### Table of minimum direct gap, ionisation energy and electron affinity for films that contain sulfur

7 films that contain sulfur listed. Their minimum direct gap, ionisation energy and electron affinity were calculated with PBE, run in SIESTA 5.4.2. Crystal structures: relaxed with PBEsol first. The values here were calculated on those.

| crystal | crystal structure | film | minimum direct gap (eV) | ionisation energy (eV) | electron affinity (eV) |
|---|---|---|---|---|---|
| Pb4Se3S(110) | P4/mmm | 15.1 Å | 0.716 | 4.35 | 3.64 |
| Al6SeC3S2(10-10) | P31m | 5.2 Å | 0.813 | 4.32 | 3.53 |
| Cd4As2S(11-20) | P3m1 | 6.7 Å | 1.215 | 5.09 | 3.93 |
| Cd5TeSe2S2(100) | I-4m2 | 6.5 Å | 1.369 | 5.29 | 3.92 |
| NaS(11-20) | P6_3/mmc | 8.9 Å | 1.464 | 3.77 | 2.31 |
| Zn5TeSe2S2(11-20) | R3m | 7.9 Å | 2.351 | 5.45 | 3.10 |
| NaLaS2(110) | I4_1/amd | 8.1 Å | 2.439 | 4.48 | 2.10 |

Largest value of electron affinity is for Cd4As2S(11-20) (3.93 eV). Smallest is for NaLaS2(110) (2.10 eV). Where the minimum direct gap is larger, the electron affinity is mostly smaller. Not all pairs follow. For Cd4As2S(11-20), minimum direct gap is 1.215 eV and electron affinity is 3.93 eV. For Pb4Se3S(110), minimum direct gap is 0.716 eV and electron affinity is 3.64 eV. So the larger minimum direct gap comes with the larger electron affinity here.